Crystals of space group I4/mmm compared by maximum zone-centre phonon frequency without LO shift, formation energy and mean nearest-neighbour distance

Calculated values of maximum zone-centre phonon frequency without LO shift, formation energy and mean nearest-neighbour distance for 15 crystals of space group I4/mmm follow. All runs used MACE-MPA-0 in MACE 0.3.16.

\begin{tabular}{lrrr}
\hline
crystal & max. phonon at Γ, no LO shift (cm⁻¹) & formation energy (eV/atom) & mean nearest-neighbour distance (Å) \\
\hline
Lu2CuO4 & 631 & -2.874 & 2.08 \\
Mg3Zr2O7 & 842 & -2.611 & 2.08 \\
Hf3CN2 & 513 & -1.618 & 2.25 \\
Ca4Bi2O & 275 & -1.551 & 2.74 \\
Ba2TiTe4 & 165 & -1.276 & 2.97 \\
HfNb3N4 & 474 & -1.151 & 2.22 \\
HfTi2C3 & 663 & -0.877 & 2.15 \\
SrGa4 & 208 & -0.432 & 2.77 \\
Hf2Au & 157 & -0.432 & 2.96 \\
AlAu2 & 173 & -0.312 & 2.77 \\
NbGa3 & 230 & -0.311 & 2.68 \\
KFe2Sb2 & 191 & -0.047 & 2.77 \\
Fe2CoNi2 & 259 & 0.009 & 2.44 \\
Ni3Cu4 & 256 & 0.010 & 2.51 \\
Co2NiCu & 243 & 0.103 & 2.48 \\
\hline
\end{tabular}

The maximum zone-centre phonon frequency without LO shift ranges from 157 cm⁻¹ for Hf2Au to 842 cm⁻¹ for Mg3Zr2O7. Mean nearest-neighbour distance and maximum zone-centre phonon frequency without LO shift mostly move in opposite directions here. One exception: Ca4Bi2O has a larger mean nearest-neighbour distance than Co2NiCu (2.74 Å against 2.48 Å), while its maximum zone-centre phonon frequency without LO shift is higher (275 cm⁻¹ against 243 cm⁻¹). The 3 crystals that contain oxygen have a mean maximum zone-centre phonon frequency without LO shift of 583 cm⁻¹, the others one of 294 cm⁻¹.